### Computed maximum atomic spin moment and gap between filled and empty levels of point defects in crystals that contain barium

The maximum atomic spin moment and gap between filled and empty levels of 6 point defects in crystals that contain barium, calculated at the HSEsol level with VASP, are listed in the table. The crystal structures had been relaxed beforehand with r2SCAN.

```
crystal        crystal structure                             defect  max. spin moment of an atom (μB)  gap between filled and empty levels (eV)
Ba4Zr2HfTiO12               I4mm                            4.17% N                             0.530                                      1.86
Ba2LaTaO6                   Pmm2  Ta interstitial, cell of 31 atoms                             0.442                                      1.20
Ba2ZnMoO6                  Fm-3m       Zn vacancy, cell of 39 atoms                             0.155                                      0.00
BaHf2PbO6                   Pmm2                            16.7% N                             0.576                                      0.00
Ba2I2O                      Ibam          P-doped, cell of 50 atoms                             0.322                                      1.41
BaIF                      P4/nmm          O-doped, cell of 24 atoms                             0.682                                      1.39
```

The maximum atomic spin moments are not ordered in any evident manner by the gaps between filled and empty levels. A close match in gap between filled and empty levels between P-doped Ba2I2O (1.41 eV) and O-doped BaIF (1.39 eV) is not reflected in the maximum atomic spin moment, which amounts to 0.322 μB and 0.682 μB, respectively.